**Point defects in crystals that contain selenium and their distance to the site's neighbours and change in volume per atom**

This table contains 8 point defects in crystals that contain selenium. Their distance to the site's neighbours and change in volume per atom were computed with PBEsol in VASP.

| crystal | crystal structure | defect | mean distance to neighbours (Å) | change in volume (%) |
|---|---|---|---|---|
| CdSe | wurtzite | 12.5% Be | 2.3000 | -6.03 |
| Cu3Se2 | P-42_1m | 12.5% P | 2.3120 | -1.54 |
| Zn2Cd3Se2S3 | Cm | P-doped, cell of 30 atoms | 2.3580 | 0.02 |
| Zn6TeSeS4 | P3m1 | 16.7% Al | 2.3694 | 1.36 |
| CdHg2Se3 | P3m1 | Ag-doped, cell of 24 atoms | 2.5754 | -1.38 |
| Zn4Te3Se | Amm2 | 12.5% Ga | 2.6725 | 2.24 |
| Se | P3_221 | Bi-doped, +1.6% biaxial strain in the (0001) plane, cell of 27 atoms | 2.7497 | 0.99 |
| Sn4Se3S5 | Cm | 25% Bi | 2.7759 | 3.35 |

A larger distance to the site's neighbours is in general accompanied by a larger change in volume per atom. An exception is formed by Ag-doped CdHg2Se3 and P-doped Zn2Cd3Se2S3: Ag-doped CdHg2Se3 has the larger distance to the site's neighbours (2.5754 Å against 2.3580 Å), yet its change in volume per atom is smaller (-1.38 % against 0.02 %). CdSe with 12.5% Be and Cu3Se2 with 12.5% P have nearly the same distance to the site's neighbours (2.3000 Å and 2.3120 Å), but clearly different values of change in volume per atom (-6.03 % and -1.54 %).